## Computed values for crystals of space group Fmm2 that contain antimony: lattice parameter b and lattice parameter c

What follows is a table of 15 crystals of space group Fmm2 that contain antimony. The lattice parameter b and lattice parameter c given for each were calculated in UPET 0.3.1 with PET-MAD-S 1.6.

```
crystal,b (Å),c (Å)
GaIn3Sb2As2,8.81,12.4984
Al3InSb2P2,8.38,11.9344
AlIn3Sb2P2,8.66,12.3327
Ga2In2Sb3P,8.75,12.4087
Cu12Sn3Sb,10.99,9.6397
Ga3InSb2As2,8.51,12.0762
Al2Ga2Sb3As,8.54,12.0776
Ga2In2SbP3,8.28,11.7531
Al2Ga2SbAs3,8.21,11.5854
Pd12Sn3Sb,11.64,9.5374
Ag12Sn3Sb,12.02,10.4845
AlAg12SiSb2,12.04,10.2400
Mg6BiSbAs2,9.29,13.2337
GaIn3Sb2P2,8.66,12.3370
Ga3InSb2P2,8.36,11.9033
```

In this set of crystals, knowing the lattice parameter b tells us little about the lattice parameter c. The two show no clear connection. The largest lattice parameter c in the table belongs to Mg6BiSbAs2 (13.2337 Å), the smallest to Pd12Sn3Sb (9.5374 Å).